# Computed degree of spin polarisation near the Fermi level, maximum atomic spin moment and density of states near the Fermi level for crystals of two elements

The following 6 crystals of two elements are shown with degree of spin polarisation near the Fermi level, maximum atomic spin moment and density of states near the Fermi level. The calculations used LAK and were run in VASP. Before these calculations, all crystal structures had been relaxed with r2SCAN.

```
crystal   structure  degree of spin polarisation (%)  max. spin moment of an atom (μB)  DOS within 0.2 eV of the Fermi level (states/eV per atom)
Mn2Sb        P4/nmm                            44.40                             3.994                                                       0.62
Co2Sn      P6_3/mmc                            75.68                             1.926                                                       0.88
NiCu9         P-6m2                            18.18                             0.546                                                       0.38
Mn3Ge    Cu3Au type                            23.21                             3.326                                                       0.78
Ti3Cu4       I4/mmm                             7.36                             0.387                                                       0.34
ThFe2        I4/mmm                            74.10                             2.688                                                       1.00
```

Crystals with a higher degree of spin polarisation near the Fermi level mostly have a higher density of states near the Fermi level too. Compare Mn2Sb and Mn3Ge. The degree of spin polarisation near the Fermi level is higher for Mn2Sb (44.40 %) than for Mn3Ge (23.21 %). The density of states near the Fermi level is lower for Mn2Sb (0.62 states/eV per atom) than for Mn3Ge (0.78 states/eV per atom). The density of states near the Fermi level ranges from 0.34 states/eV per atom for Ti3Cu4 to 1.00 states/eV per atom for ThFe2.